The table below lists the effective hole mass and minimum direct gap of 10 crystals that contain sulfur, all calculated with RPBE in SIESTA 5.4.2. The geometries used here come from an earlier relaxation with PBEsol.

| crystal | hole mass (mₑ) | minimum direct gap (eV) |
|---|---|---|
| SrLa3As3S (P-6m2) | 0.348 | 1.0 |
| BaLa3As3S (P-6m2) | 0.366 | 1.2 |
| Na2LiS3 (Amm2) | 0.915 | 1.6 |
| MgZn3CdS5 (R3m) | 0.610 | 2.1 |
| Na6S5O (P31m) | 2.374 | 1.3 |
| AlGa2InS6 (R3) | 0.638 | 1.4 |
| MgCd3Se3S (R3m) | 0.336 | 1.3 |
| LiLaW2S8 (I-4) | 1.313 | 0.9 |
| HfSnS4 (P2_1) | 1.232 | 0.9 |
| CaLa3As3S (P-6m2) | 0.338 | 0.8 |

Sorting by minimum direct gap tells little about the effective hole mass here, as the two do not appear to be related. Going down the group in the series CaLa3As3S 0.8 eV, SrLa3As3S 1.0 eV, BaLa3As3S 1.2 eV, the minimum direct gap rises at every step. The 4 crystals that contain lanthanum have a mean minimum direct gap of 1.0 eV, against 1.4 eV for the rest.